### Band gap and maximum atomic spin moment for a set of crystals that contain titanium

The data cover 6 crystals that contain titanium. For each one the table gives the band gap and maximum atomic spin moment. We calculated them with LAK, using VASP. The crystal structures were relaxed with LDA before these calculations.

```
crystal             band gap (eV)  max. spin moment of an atom (μB)
HfTiMn2O6 (R3)              1.341                             4.392
TiMn2SnO6 (R3)              1.102                             4.423
TiMnO4 (Cmmm)               1.068                             2.779
TiCrCN (P4/mmm)             0.000                             2.445
Sr2TiMnO6 (P4/mmm)          0.000                             2.705
HfTiV2O8 (Imm2)             0.000                             1.090
```

The table shows a trend. Where the maximum atomic spin moment is larger, the band gap is mostly larger. One exception is TiMn2SnO6. It has a larger maximum atomic spin moment than HfTiMn2O6 (4.423 μB against 4.392 μB), but its band gap is smaller (1.102 eV against 1.341 eV).